Crystals of space group P4/mmm, calculated longitudinal speed of sound and elastic constant C33

Each row gives the longitudinal speed of sound and elastic constant C33 of one of 16 crystals of space group P4/mmm, as calculated with PET-MAD-S 1.6 in UPET 0.3.1.

| crystal | longitudinal speed of sound (km/s) | C33 (GPa) |
|---|---|---|
| La2MgInAg4 | 3.026 | 73 |
| Ag3Au | 3.256 | 115 |
| LiPb | 2.484 | 48 |
| Ti3Ru2W | 5.311 | 338 |
| HfTi3C4 | 8.074 | 490 |
| HfAl | 4.603 | 166 |
| TiTaAl2 | 5.161 | 190 |
| CsRbClF | 3.032 | 47 |
| ZrTiN2 | 8.265 | 526 |
| Ti3NbN4 | 8.416 | 576 |
| HfTeF2 | 4.727 | 287 |
| K2ClF | 4.445 | 55 |
| LaPt2Sn | 3.074 | 138 |
| Mg3BN3 | 8.268 | 294 |
| GeSnTeSe | 3.736 | 114 |
| GaH2F | 6.454 | 302 |

Of all entries, Ti3NbN4 has the highest longitudinal speed of sound, at 8.416 km/s, and LiPb the lowest, at 2.484 km/s. Where the longitudinal speed of sound is higher, the elastic constant C33 is mostly higher too. K2ClF and LaPt2Sn do not fit. The longitudinal speed of sound is higher for K2ClF (4.445 km/s against 3.074 km/s), while the elastic constant C33 of K2ClF is lower (55 GPa against 138 GPa).